Below you will find 11 crystals of two elements. Their mean nearest-neighbour distance, effective hole mass and band gap were calculated with rev-vdW-DF2, and VASP was the program used.

| crystal | mean nearest-neighbour distance (Å) | hole mass (mₑ) | band gap (eV) |
|---|---|---|---|
| SiGe (Pmm2) | 2.402 | 0.135 | 0.356 |
| ZrS2 (CdI2 type) | 2.566 | 0.690 | 0.740 |
| MoTe2 (R3m) | 2.731 | 1.524 | 0.741 |
| MoS2 (P6_3/mmc) | 2.409 | 0.776 | 0.845 |
| SnS2 (CdI2 type) | 2.595 | 0.776 | 1.153 |
| CrBr3 (R-3) | 2.503 | 2.775 | 1.323 |
| GeO (Pnma) | 1.940 | 0.517 | 1.405 |
| ZnS (zinc blende) | 2.343 | 0.355 | 1.986 |
| SiS2 (P2_1/c) | 2.145 | 1.413 | 2.877 |
| Sb2O3 (Fd-3m) | 2.016 | 2.237 | 2.918 |
| HBr (Cmc2_1) | 1.472 | 1.179 | 4.431 |

As a general pattern, the mean nearest-neighbour distance tends to be smaller where the band gap is larger. Some crystals may not follow it. Not every pair follows it. Compare SnS2 and SiGe: the band gap of SnS2 is 1.153 eV, that of SiGe is 0.356 eV, but for the mean nearest-neighbour distance we find 2.595 Å for SnS2 and 2.402 Å for SiGe, so the mean nearest-neighbour distance of SnS2 is larger.